We calculated the ionisation energy, minimum direct gap and electron affinity of 9 films that contain silicon. The method was PBEsol, and the program was GPAW.

| crystal | crystal structure | film | ionisation energy (eV) | minimum direct gap (eV) | electron affinity (eV) |
|---|---|---|---|---|---|
| ZnSiS3(010) | Cc | 5.6 Å | 6.36 | 1.7 | 4.690 |
| Si5Se2O8(10-10) | – | 7 Å, Se at the surface | 6.11 | 1.4 | 4.698 |
| Si5Ge3C2(100) | Imm2 | 3.5 Å | 5.09 | 0.7 | 4.399 |
| Si3Ge3SnC(010) | Cm | 3.8 Å | 4.95 | 0.8 | 4.305 |
| Si2Ge(010) | C2/m | 7.8 Å, H-capped | 4.62 | 1.1 | 3.540 |
| SiSn(100) | Imm2 | 8.4 Å, H-capped | 4.53 | 1.0 | 3.498 |
| SiGe2(101) | I4_1/amd | 11.6 Å, H-capped | 4.42 | 1.0 | 3.518 |
| SiGe(010) | Imm2 | 19.4 Å, H-capped | 4.26 | 0.4 | 3.993 |
| NbSiC2(11-20) | P6_3mc | 6.4 Å | 4.18 | 0.6 | 3.691 |

In this table, ionisation energy and electron affinity mostly rise together. A few crystals may depart from this. SiSn(100) and NbSiC2(11-20) run against this trend. SiSn(100) has the higher ionisation energy (4.53 eV against 4.18 eV). Yet its electron affinity is smaller, at 3.498 eV against 3.691 eV. The electron affinity of Si5Se2O8(10-10) is the largest in this set, at 4.698 eV. At the other end, SiSn(100) has an electron affinity of 3.498 eV.